**Crystals of space group P4/nmm, computed c-axis phonon-limited resistivity at 300 K and c-axis product of resistivity and mean free path**

The following table contains the c-axis phonon-limited resistivity at 300 K and c-axis product of resistivity and mean free path of 12 crystals of space group P4/nmm. All values are calculated, using r2SCAN in the unnamed code.

| crystal | c-axis phonon-limited resistivity at 300 K (μΩ cm) | c-axis product of resistivity and mean free path (×10⁻¹⁶ Ω m²) |
|---|---|---|
| ScHfSn | 97.61 | 69.292 |
| ScTiSi | 85.34 | 41.932 |
| TaSiP | 54.35 | 38.210 |
| TiTaN | 59.00 | 26.958 |
| ZrTiSi | 86.99 | 23.580 |
| V2Pd | 68.19 | 23.136 |
| HfTiSi | 65.28 | 21.861 |
| ZrAu | 21.00 | 17.634 |
| PdRu | 18.05 | 10.749 |
| PtRu | 14.76 | 9.696 |
| NiRu | 13.42 | 6.268 |
| IrRu | 9.22 | 4.948 |

On the whole, the c-axis phonon-limited resistivity at 300 K is higher where the c-axis product of resistivity and mean free path is larger, though the tendency is not strict. TaSiP and V2Pd run against this tendency. TaSiP has the larger c-axis product of resistivity and mean free path of the two (38.210 ×10⁻¹⁶ Ω m² against 23.136 ×10⁻¹⁶ Ω m²), yet its c-axis phonon-limited resistivity at 300 K is lower (54.35 μΩ cm against 68.19 μΩ cm).